This table holds the ionisation energy, electron affinity and minimum direct gap of 14 films that contain gallium. All values were computed in SIESTA at the PBE level. These values rest on structures relaxed earlier with PBEsol.

| crystal | crystal structure | film | ionisation energy (eV) | electron affinity (eV) | minimum direct gap (eV) |
|---|---|---|---|---|---|
| SrLaGaO4(100) | I4mm | 7.7 Å | 4.380 | 1.465 | 2.95 |
| AlGaInAs3(11-20) | P3m1 | 4.1 Å | 5.234 | 3.471 | 1.95 |
| Ga4InAs2P3(11-20) | R3m | 4.0 Å | 5.320 | 3.541 | 1.99 |
| AlGaO3(100) | C2/m | 17.5 Å | 6.820 | 3.649 | 3.17 |
| GaAs(10-10) | wurtzite | 6.9 Å | 4.915 | 3.693 | 1.30 |
| Al2Ga2InSb5(11-20) | R3m | 8.8 Å | 4.531 | 3.805 | 1.19 |
| GaN(10-10) | wurtzite | 8.3 Å | 5.556 | 3.822 | 1.80 |
| AlGa4SbAs4(010) | Cm | 8.2 Å | 4.820 | 3.834 | 0.99 |
| AlGaAsP(010) | Pmc2_1 | 20.4 Å | 5.007 | 3.967 | 1.34 |
| Sc3Ga2N5(001) | C2/m | 19.7 Å | 5.092 | 4.000 | 1.17 |
| Al2Ga3As2P3(100) | Imm2 | 7.8 Å | 5.156 | 4.015 | 1.66 |
| GaInS2(100) | Pmn2_1 | 7.6 Å | 5.573 | 4.501 | 1.34 |
| AlGaIn3As5(11-20) | R3m | 6.3 Å | 4.928 | 4.503 | 0.64 |
| Al2GaAsP2(11-20) | P3m1 | 5.9 Å | 5.297 | 4.941 | 0.45 |

- Of the crystals in the table, AlGaO3(100) has the largest minimum direct gap, 3.17 eV, and Al2GaAsP2(11-20) the smallest, 0.45 eV.
- Sorting by electron affinity roughly sorts by minimum direct gap as well, but in the opposite direction.
- One case against the tendency: Al2Ga3As2P3(100) has an electron affinity of 4.015 eV and Al2Ga2InSb5(11-20) one of 3.805 eV, but the minimum direct gap of Al2Ga3As2P3(100) (1.66 eV) is larger than that of Al2Ga2InSb5(11-20) (1.19 eV).
- For AlGaO3(100) the electron affinity is 3.649 eV and the minimum direct gap 3.17 eV. For GaAs(10-10) the electron affinity is about the same, 3.693 eV, but the minimum direct gap is 1.30 eV.